**Crystals that contain nickel: calculated formation energy and density of states near the Fermi level**

The formation energy and density of states near the Fermi level given here for 9 crystals that contain nickel are results of r2SCAN calculations run in the unnamed plane-wave code. The mean atomic mass is not a result of the calculations but follows from the formula.

| crystal | structure | formation energy (eV/atom) | DOS within 0.2 eV of the Fermi level (states/eV per atom) | mean atomic mass (u) |
|---|---|---|---|---|
| CaNiBN | P4/nmm | -0.98 | 0.134 | 30.9 |
| Co2NiSi6 | I4/mmm | -0.43 | 0.227 | 38.3 |
| NiAuPd4Sn2 | Pmmm | -0.33 | 0.460 | 114.8 |
| Ni3Pd3Sn2 | Pm | -0.25 | 0.494 | 91.6 |
| NiSi2 | I4/mcm | -0.14 | 0.251 | 38.3 |
| Zn2Ni5Cu | I4/mmm | -0.09 | 0.770 | 61.0 |
| V7Ni | I4/mmm | -0.06 | 0.919 | 51.9 |
| NiAg2Sn | Pm | 0.10 | 0.415 | 98.3 |
| NiPdW2 | Pmmm | 0.16 | 0.882 | 133.2 |

The formation energy ranges from -0.98 eV/atom for CaNiBN to 0.16 eV/atom for NiPdW2. As a tendency, the formation energy increases with the density of states near the Fermi level. The tendency does not hold for NiAuPd4Sn2 and NiSi2. Although NiAuPd4Sn2 has a higher density of states near the Fermi level, 0.460 states/eV per atom against 0.251 states/eV per atom, its formation energy of -0.33 eV/atom is lower than the -0.14 eV/atom of NiSi2.